Listed here are 16 point defects in crystals that contain selenium with their distance to the site's neighbours and change in volume per atom, each obtained from a SevenNet-l3i5 calculation in SevenNet.

| crystal | crystal structure | defect | mean distance to neighbours (Å) | change in volume (%) |
|---|---|---|---|---|
| Cu2ZnSnSe4 | I-4 | Ir-doped, cell of 32 atoms | 2.41 | -2.75 |
| Zn6SeS5 | P3m1 | B-doped, cell of 36 atoms | 2.00 | -2.52 |
| Cd5TeSe2S2 | I-4m2 | 20% Ga | 2.65 | -2.25 |
| Bi2SeO2 | I4/mmm | In-doped, cell of 25 atoms | 2.31 | -1.32 |
| Pb2TeSe | C2/m | In-doped, cell of 36 atoms | 3.18 | -0.55 |
| Cu3PSe4 | Pmn2_1 | Co-doped, cell of 32 atoms | 2.31 | -0.35 |
| Mg4TeSe3 | R3m | As-doped, −3% biaxial strain in the (0001) plane, cell of 32 atoms | 2.48 | 0.09 |
| Pb4TeSe3 | Pm-3m | Al-doped, cell of 32 atoms | 3.01 | 0.49 |
| Ti5Se4 | I4/m | I-doped, cell of 27 atoms | 2.84 | 0.55 |
| Cd8SeS7 | Cmmm | 14.3% P | 2.75 | 0.68 |
| Mg2Cd2Te3Se | C2 | Bi-doped, cell of 32 atoms | 3.03 | 1.03 |
| Pd3Se4 | I4_1/amd | Te-doped, cell of 28 atoms | 2.70 | 1.28 |
| Pb3SeS2 | I4/mmm | Cl-doped, cell of 30 atoms | 3.21 | 1.57 |
| CdHgTeSe | R3m | Bi-doped, cell of 28 atoms | 2.89 | 1.68 |
| Zn2Hg2SeS3 | P3m1 | Cl-doped, cell of 32 atoms | 2.86 | 2.05 |
| Ba3In2SeO5 | P4/mmm | Bi-doped, cell of 44 atoms | 3.99 | 2.15 |

At 2.15 %, the change in volume per atom of Bi-doped Ba3In2SeO5 is the largest in the set, while Ir-doped Cu2ZnSnSe4 comes lowest with -2.75 %. Crystals with a larger distance to the site's neighbours mostly have a larger change in volume per atom as well, though not in every case. For In-doped Pb2TeSe and Te-doped Pd3Se4, things go the other way: In-doped Pb2TeSe leads in distance to the site's neighbours with 3.18 Å against 2.70 Å, but its change in volume per atom is smaller, at -0.55 % compared with 1.28 %. Taking the 3 crystals that contain zinc separately, their mean change in volume per atom is -1.07 %, and that of the others 0.39 %.